# Computed defect formation energy and gap between filled and empty levels across point defects in crystals that contain gallium

The following table gives defect formation energy and gap between filled and empty levels for each of 7 point defects in crystals that contain gallium, as calculated at the PBE level in VASP 6.6.1.

```
crystal    crystal structure                                                     defect  defect formation energy (eV)  gap between filled and empty levels (eV)
ScAl2GaO6                 R3                          Al interstitial, cell of 41 atoms                          3.95                                       0.0
Al6GaAs7                 R3m                 As vacancy (site 6 of 7), cell of 41 atoms                          3.94                                       0.0
Al2GaInO6                 Cm                 O vacancy (next to 1 Ga), cell of 29 atoms                          3.53                                       2.5
AlGaInP3                  Cm  P vacancy (next to 1 Al, 1 Ga and 2 In), cell of 35 atoms                          2.80                                       0.0
GaCuW2O8                  P2                           O interstitial, cell of 25 atoms                          2.33                                       0.1
AlGa2P3                 P3m1          Al-on-Ga antisite (site 1 of 2), cell of 54 atoms                         -0.41                                       1.6
GaAlN2                  P3m1          Al-on-Ga antisite (site 1 of 2), cell of 32 atoms                         -1.91                                       2.7
```

The gap between filled and empty levels and the defect formation energy tend to move in opposite directions: a larger gap between filled and empty levels usually comes with a lower defect formation energy. Not every pair follows the rule. For the O vacancy in Al2GaInO6 the gap between filled and empty levels is 2.5 eV and for the O interstitial in GaCuW2O8 it is 0.1 eV, yet the defect formation energy of the O vacancy in Al2GaInO6 (3.53 eV) is higher than that of the O interstitial in GaCuW2O8 (2.33 eV). Each defect is taken as neutral, and its energy is computed for atoms exchanged with the pure elements.